### Effective electron mass and minimum direct gap for a set of crystals that contain oxygen

Using GPAW with GLLB-SC, I obtained effective electron mass and minimum direct gap for 8 crystals that contain oxygen. These are listed in the table. The crystal structures were relaxed beforehand with PBEsol.

| crystal | electron mass (mₑ) | minimum direct gap (eV) |
|---|---|---|
| TiO2 (P3_221) | 1.4 | 5.947 |
| ZrHfO4 (Pmmn) | 1.2 | 7.378 |
| ZrHf3O8 (P-42m) | 1.2 | 7.722 |
| K2MgHfO4 (C2/m) | 1.0 | 7.061 |
| HfTi3O8 (C222) | 0.9 | 4.489 |
| KLiI2O8 (R-3m) | 0.7 | 4.839 |
| SnO2 (P3_221) | 0.4 | 4.118 |
| AlBiO3 (R3m) | 0.4 | 5.084 |

Crystals with a larger minimum direct gap mostly have a larger effective electron mass as well. An exception is AlBiO3: its minimum direct gap (5.084 eV) is larger than that of HfTi3O8 (4.489 eV), yet its effective electron mass (0.4 mₑ) is smaller than that of HfTi3O8 (0.9 mₑ). The mean minimum direct gap is 6.662 eV for the 4 crystals that contain hafnium and 4.997 eV for those that do not.